Crystals of three elements: minimum direct gaps

This table presents the minimum direct gaps of 12 crystals of three elements. The values were computed with LDA using PySCF. The underlying structures are those obtained from an earlier relaxation with PBE. Unlike the other columns, the mean atomic mass is determined by the formula alone and was not calculated.

```
crystal,structure,mean atomic mass (u),minimum direct gap (eV)
Li8HfO6,R-3,22.0,5.41
Li8ZrO6,R-3,16.2,5.10
CaHfO3,cubic perovskite,53.3,3.93
Li8TiO6,R-3,13.3,3.39
BaTiO3,Amm2,46.6,2.82
Cs2SnCl6,Fm-3m,66.4,2.38
Li8PbO6,R-3,23.9,2.24
ScGaN2,P3m1,35.7,2.12
In2SeS,Pmn2_1,85.2,1.30
Pb3Te2Se,P-3m1,159.3,0.59
RbGeI3,cubic perovskite,107.8,0.52
AlGa2As3,P3m1,65.2,0.33
```

Among the crystals in the table, Li8HfO6 has the largest minimum direct gap, at 5.41 eV, while AlGa2As3 has the smallest, at 0.33 eV. As a rule, those crystals whose minimum direct gap is larger have a mean atomic mass that is lower. Not every pair follows the trend. CaHfO3, whose minimum direct gap is larger than that of Li8PbO6 (3.93 eV versus 2.24 eV), has a mean atomic mass of 53.3 u, which is higher than the 23.9 u found for Li8PbO6.